Calculated Debye temperature, volume per atom and bulk modulus of crystals of space group F-43m

Calculations with PET-OMAD-S, carried out in UPET 0.3.1, yielded the Debye temperature, volume per atom and bulk modulus of the 9 crystals of space group F-43m shown in the table.

```
crystal,elastic Debye temperature (K),volume per atom (Å³),bulk modulus (GPa)
TaW2Mo,320.22,15.99,260
HfInIrRu,343.29,16.37,204
Si7SnC8,907.84,10.99,201
Si7PbC8,800.79,11.21,195
MgZnAl4O8,788.92,9.50,190
ZnIn4HgS8,245.63,22.08,71
MgIn4CdS8,263.51,22.54,68
GaAlSb2,256.51,28.83,48
HfTeS,167.36,26.61,37
```

- A higher bulk modulus is in general accompanied by a higher Debye temperature.
- One departure is seen for TaW2Mo, whose bulk modulus of 260 GPa is higher than the 195 GPa of Si7PbC8, while its Debye temperature of 320.22 K is lower than the 800.79 K of Si7PbC8.
- HfInIrRu and Si7SnC8 have nearly the same bulk modulus (204 GPa and 201 GPa), but clearly different values of Debye temperature (343.29 K and 907.84 K).